**Volume per atom, formation energy and density of states near the Fermi level across crystals that contain nitrogen**

We look at 19 crystals that contain nitrogen. Their volume per atom, formation energy and density of states near the Fermi level were calculated with r2SCAN. The code was VASP.

```
crystal    structure  volume per atom (Å³)  formation energy (eV/atom)  DOS within 0.2 eV of the Fermi level (states/eV per atom)
Ti4VN5          R-3m                   9.3                       -1.82                                                      0.453
HfTi2NbN4     P4/mmm                  10.4                       -1.77                                                      0.377
NbW3C2N2        Pmm2                  10.5                       -0.49                                                      0.218
RuWCN         P6_3mc                  10.5                        0.22                                                      0.587
Hf2WMoN4        C2/m                  10.9                       -0.96                                                      0.239
Nb4VC2N3       P-6m2                  10.9                       -0.83                                                      0.495
HfWCN            R3m                  11.1                       -0.82                                                      0.298
Hf3Nb2N5        C2/m                  11.3                       -1.71                                                      0.283
Hf2TiC2N        P3m1                  11.5                       -1.43                                                      0.198
Zr2Hf3N5        R-3m                  11.7                       -2.00                                                      0.319
TiMo3N2         Imm2                  11.9                       -0.69                                                      0.349
Hf2CN           C2/m                  12.0                       -1.66                                                      0.212
WMoN           I-4m2                  12.1                       -0.23                                                      0.590
ZrGeN2        P4/mmm                  12.1                       -0.61                                                      0.367
Zr2TaC2N      I4/mmm                  12.1                       -1.14                                                      0.269
Ta3Nb3C2N         P3                  13.7                       -0.80                                                      0.315
ZrWN              Cm                  13.8                       -0.85                                                      0.318
Hf3GaN2         Immm                  14.2                       -1.17                                                      0.264
CdN2          P6/mmm                  17.7                        0.13                                                      0.259
```

CdN2 has the largest volume per atom, at 17.7 Å³. Ti4VN5 has the smallest, at 9.3 Å³. Sorting by formation energy gives no clear order in volume per atom. The two look unrelated in this set.